How crystals that contain lanthanum compare in longitudinal speed of sound, transverse speed of sound and formation energy

The table below lists the longitudinal speed of sound, transverse speed of sound and formation energy of 6 crystals that contain lanthanum, all calculated with PBE in VASP.

```
crystal,longitudinal speed of sound (km/s),transverse speed of sound (km/s),formation energy (eV/atom)
LaYScAlO6 (R3),6.957,3.9,-3.39
LaO (rock salt),5.333,3.0,-2.86
LaAl2 (cubic Laves),5.232,3.1,-0.51
LaAs (rock salt),4.460,2.6,-1.57
NaLaAsI (P4/mmm),3.769,2.2,-1.27
LaSnPb2 (P4/mmm),2.898,1.5,-0.49
```

Crystals with a higher longitudinal speed of sound tend to have a lower formation energy, though not in every case. Compare LaAl2 with LaAs. LaAl2 has a higher longitudinal speed of sound, 5.232 km/s against 4.460 km/s, and still its formation energy, at -0.51 eV/atom, is higher than that of LaAs, at -1.57 eV/atom. A similar longitudinal speed of sound does not guarantee a similar formation energy. LaO and LaAl2 are close in longitudinal speed of sound (5.333 km/s and 5.232 km/s) yet differ clearly in formation energy (-2.86 eV/atom and -0.51 eV/atom).